## Computed formation energy and Young's modulus across crystals of space group Cmc2_1

So far, 9 crystals of space group Cmc2_1 have been calculated with PET-OMat-S in UPET 0.3.1, and their formation energy and Young's modulus are listed in the table.

| crystal | formation energy (eV/atom) | Young's modulus (GPa) |
|---|---|---|
| Ag2SnTe3 | −0.151 | 29.25 |
| Li2La2Si2Pb | −0.504 | 83.45 |
| Al2InAs3 | −0.394 | 84.49 |
| Li2La2Si2Sn | −0.588 | 89.98 |
| GaIn2P3 | −0.288 | 92.93 |
| Al3AsP2 | −0.576 | 111.48 |
| Al3P2N | −0.800 | 148.84 |
| CoPt3Si4 | −0.639 | 198.62 |
| Zr2TaCo2Si3 | −0.795 | 253.68 |

Looking across the table, Young's modulus tends to fall as formation energy rises, although the trend is not strict. For GaIn2P3 and Li2La2Si2Pb, things go the other way: GaIn2P3 leads in formation energy with −0.288 eV/atom against −0.504 eV/atom, but its Young's modulus is higher, at 92.93 GPa compared with 83.45 GPa. Similar formation energies do not mean similar Young's moduli, as Al3P2N and Zr2TaCo2Si3 show with −0.800 eV/atom and −0.795 eV/atom against 148.84 GPa and 253.68 GPa.